Here are 11 crystals of space group P6_3/mmc together with their maximum atomic spin moment and volume per atom. These values are calculated, not measured: the method is PBE, and the program is VASP.

| crystal | max. spin moment of an atom (μB) | volume per atom (Å³) |
|---|---|---|
| Zr2Nb3Fe | 0.03 | 18.9 |
| LaIn4Co4 | 0.00 | 18.6 |
| Hf9Mn4B | 0.93 | 17.4 |
| La2Co3Os | 0.00 | 17.2 |
| LaMnSi3 | 1.46 | 17.1 |
| La3Fe7Si2 | 2.27 | 16.3 |
| Nb2CrPt9 | 3.31 | 15.8 |
| LaGaFe3Ni2 | 2.30 | 14.8 |
| Y3Mn6NiC2 | 2.13 | 14.0 |
| V5B2C2 | 0.00 | 10.1 |
| Mn2Rh3C4 | 0.00 | 9.8 |

Plotting volume per atom against maximum atomic spin moment for this table would show a scatter without a clear trend.